**Calculated defect formation energy, outward shift of the neighbours and maximum shift of a host atom for point defects in crystals that contain cadmium**

This entry gives defect formation energy, outward shift of the neighbours and maximum shift of a host atom for 10 point defects in crystals that contain cadmium. The values come from PBEsol calculations in VASP.

```
crystal    crystal structure                                                       defect  defect formation energy (eV)  mean outward shift of neighbours (Å)  max. shift of a host atom (Å)
CdAg               CsCl type                          Ag-on-Cd antisite, cell of 32 atoms                        -0.021                                -0.018                          0.018
CdPb2SeS2               P3m1                   S vacancy (next to 6 Pb), cell of 23 atoms                         1.995                                -0.086                          0.095
Zn2CdO3                   Cm            Zn-on-Cd antisite (site 2 of 2), cell of 36 atoms                        -0.950                                -0.183                          0.195
Cd2AsP3                   C2                           P-on-Cd antisite, cell of 24 atoms                         2.111                                -0.065                          0.235
HgCdTe2                  R3m  Hg-on-Te antisite (next to 1 Cd and 3 Hg), cell of 28 atoms                         1.930                                 0.060                          0.261
Cd2PI                   P3m1                   Cd vacancy (4-fold site), cell of 35 atoms                         0.915                                 0.294                          0.294
CaCdO2                 P-4m2                                 Ca vacancy, cell of 31 atoms                         9.081                                 0.282                          0.309
CsYCdSe3                Cmcm                                 Cd vacancy, cell of 35 atoms                         3.086                                -0.278                          0.353
CdTiO3                  Imma                                 Ti vacancy, cell of 39 atoms                        15.080                                 0.126                          0.415
CdH2O2                     –                           O vacancy, sheet, cell of 34 atoms                         3.201                                -1.243                          1.243
```

- The O vacancy in CdH2O2 has the largest maximum shift of a host atom in the table, 1.243 Å. The Ag-on-Cd antisite in CdAg has the smallest maximum shift of a host atom, 0.018 Å.
- The maximum shift of a host atom follows the defect formation energy in most cases. A higher defect formation energy tends to mean a larger maximum shift of a host atom.
- An example that breaks the trend is the S vacancy in CdPb2SeS2, whose defect formation energy of 1.995 eV is higher than the 0.915 eV of the Cd vacancy in Cd2PI, but whose maximum shift of a host atom of 0.095 Å is smaller than the 0.294 Å of the Cd vacancy in Cd2PI.
- Crystals that contain oxygen number 4. On average their maximum shift of a host atom is 0.540 Å. For the remaining crystals it is 0.209 Å.